# Calculated change in volume per atom and distance to the site's neighbours of point defects in crystals that contain zinc

The table lists the calculated change in volume per atom and distance to the site's neighbours of 16 point defects in crystals that contain zinc, obtained at the PBEsol level with Quantum ESPRESSO.

```
crystal       crystal structure                      defect  change in volume (%)  mean distance to neighbours (Å)
LiZnSb                   P6_3mc                       25% S                -5.076                           2.7927
Zn2Be3Cd2Te7                R3m                    14.3% As                -3.925                           2.4255
TiZnO3                      R3c                      25% Al                -1.546                           1.9340
Zn3Hg3Te5S                 P3m1                    11.1% Cu                -1.157                           2.5642
HfZn2               cubic Laves                    12.5% Ta                -1.085                           2.9939
ZnCd2Te2Se                 Imm2  Cu-doped, cell of 30 atoms                -0.964                           2.5052
Zn3In2O6                    R3m                    11.1% Al                -0.731                           1.7986
ZnS                      P6_3mc                     4.17% F                -0.573                           2.2206
MnZn                  CsCl type                    12.5% Ga                -0.324                           2.5421
ZnHg3Te4                  P-43m                    16.7% Al                -0.208                           2.7093
ZnO                    wurtzite                     5.56% N                -0.091                           1.9263
Zn2CdO3                  P6_3mc   N-doped, cell of 36 atoms                -0.008                           2.0817
ZnIn2S4                     I-4                      10% Sn                 0.857                           2.5575
ZnCu2GeSe2S2             Pmn2_1                     12.5% I                 3.721                           2.6719
Zn2Al3GaO8                 R-3m  In-doped, cell of 28 atoms                 3.783                           2.0770
MgZn3O4                    Amm2  La-doped, cell of 32 atoms                 4.287                           2.2674
```

Across these crystals, the change in volume per atom and the distance to the site's neighbours appeared to vary independently. Among these crystals, HfZn2 with 12.5% Ta had the largest distance to the site's neighbours, at 2.9939 Å, and Zn3In2O6 with 11.1% Al the smallest, at 1.7986 Å.